Point defects in crystals that contain nitrogen: distance to the site's neighbours and change in volume per atom

The table lists 9 point defects in crystals that contain nitrogen with their distance to the site's neighbours and change in volume per atom. All values come from PET-OMat-S calculations run in UPET.

| crystal | crystal structure | defect | mean distance to neighbours (Å) | change in volume (%) |
|---|---|---|---|---|
| YN | rock salt | 12.5% Zr | 2.347 | -3.026 |
| Hf2CN | R-3m | 12.5% Ti | 2.263 | -1.929 |
| AlAuC2N4 | C2/m | 16.7% B | 1.340 | -1.222 |
| Ga5In3N8 | P3m1 | Al-doped, cell of 48 atoms | 1.947 | -0.405 |
| Sc2InN3 | P3m1 | 16.7% O | 2.154 | 0.111 |
| In2AsN | R3m | 7.14% Cd, −2% biaxial strain in the (0001) plane | 2.399 | 0.305 |
| Ga6PN5 | Cm | 10% C | 1.951 | 0.444 |
| InN | wurtzite | 5.56% Pb | 2.242 | 1.085 |
| NbCrMo2N4 | P-6m2 | Fe-doped, cell of 32 atoms | 2.151 | 1.108 |

In the table, Fe-doped NbCrMo2N4 has the largest change in volume per atom. That value is 1.108 %. At the other end sits YN with 12.5% Zr, with -3.026 %. Does the distance to the site's neighbours follow the change in volume per atom? In this table, not in any clear way.